### Volume per atom, band gap and density for a set of crystals that contain tellurium

For 11 crystals that contain tellurium, we calculated the volume per atom, band gap and density with PBE+D3, using VASP. The results are collected in the table below.

| crystal | volume per atom (Å³) | band gap (eV) | density (g/cm³) |
|---|---|---|---|
| Hg4Te2SeS (Pmm2) | 31.24 | 0.000 | 7.8 |
| Bi2Te (P-3m1) | 34.29 | 0.000 | 8.8 |
| Ga3Te4 (Fd-3m) | 29.05 | 0.000 | 5.9 |
| CdHgTeSe (Pmm2) | 31.92 | 0.000 | 6.8 |
| Cu2TeS (P4mm) | 18.62 | 0.000 | 6.4 |
| Ga4TeSe2S (P3m1) | 25.62 | 0.596 | 4.8 |
| Zn3CdTe4 (Amm2) | 29.98 | 0.929 | 5.7 |
| Zn4Te2SeS (Pmm2) | 24.59 | 0.959 | 5.3 |
| BiTeCl (P6_3mc) | 33.51 | 1.185 | 6.1 |
| LiInTe2 (I-42d) | 32.43 | 1.497 | 4.8 |
| LiGaTe2 (I-42d) | 29.42 | 1.679 | 4.7 |

As a rule, the band gap tends to be smaller where the density is higher. An example that does not fit is BiTeCl, whose density (6.1 g/cm³) is higher than that of Ga4TeSe2S (4.8 g/cm³), although its band gap (1.185 eV) is larger than that of Ga4TeSe2S (0.596 eV).

The highest density belongs to Bi2Te, at 8.8 g/cm³. The lowest belongs to LiGaTe2, at 4.7 g/cm³. If we take only the 3 crystals that contain gallium, the mean density is 5.1 g/cm³, compared with 6.5 g/cm³ for the remaining ones.

A band gap from PBE+D3 is usually smaller than the measured one.